Calculated net spin moments per atom of crystals of three elements

For this part of the work we calculated the net spin moments per atom of 12 crystals of three elements, using r2SCAN as implemented in the unnamed code, and the results are collected in the table below. The structures used here were relaxed beforehand with PBEsol. We list the mean atomic mass only for reference, since it follows from the chemical formula and not from the calculations.

```
crystal,mean atomic mass (u),net moment per atom (μB)
Li6MnO4 (P6_3mc),14.60,0.455
TiMnO4 (Pmn2_1),27.80,0.500
NbFeO4 (Cmmm),35.46,0.000
MnCoB (Fmmm),41.56,0.983
Fe2NiC (Cc),45.60,1.163
FeNiSi (Cmcm),47.54,0.757
Fe3Co10Ni (P3m1),58.25,1.840
PrSmO3 (P3m1),67.85,1.400
Fe3Co10Pt (P3m1),68.00,1.832
FeNi6Pt (Cmcm),75.39,0.988
Fe2NiIr (P4/mmm),90.65,1.924
Cr2CdTe4 (spinel),103.83,0.856
```

Looking across the table, the net spin moment per atom and the mean atomic mass mostly move together, so that a larger net spin moment per atom usually comes with a higher mean atomic mass. Against this trend, Fe3Co10Ni combines a larger net spin moment per atom than Cr2CdTe4 (1.840 μB versus 0.856 μB) with a mean atomic mass that is lower (58.25 u versus 103.83 u). The mean net spin moment per atom of the 4 crystals that contain oxygen is 0.589 μB. The crystals that remain have a mean net spin moment per atom of 1.293 μB.